We calculated the mean nearest-neighbour distance, electron affinity and minimum direct gap for 9 single layers that contain selenium and collected the results in the table below. The method was rVV10, and the program was VASP.

```
crystal,mean nearest-neighbour distance (Å),electron affinity (eV),minimum direct gap (eV)
Hf4SeS7,2.57,5.2,1.14
WMoSe4,2.57,3.9,1.41
MoSe2,2.57,4.1,1.40
AsSe2,2.43,3.9,1.66
Hf2SeS3,2.59,5.2,1.02
SbSe2,2.56,4.2,1.33
HfSe2,2.71,5.0,1.46
PtSe2,2.56,4.6,1.42
Zr2SeS3,2.61,5.4,0.89
```

Averaged over the 3 crystals that contain sulfur, the electron affinity was 5.3 eV. Averaged over the others, it was 4.3 eV. The electron affinity and the minimum direct gap tended to move in opposite directions. Crystals whose electron affinity was larger mostly had a minimum direct gap that was smaller. The trend did not hold for every pair. HfSe2 had the larger electron affinity (5.0 eV against 4.1 eV), yet its minimum direct gap (1.46 eV) was larger than that of MoSe2 (1.40 eV).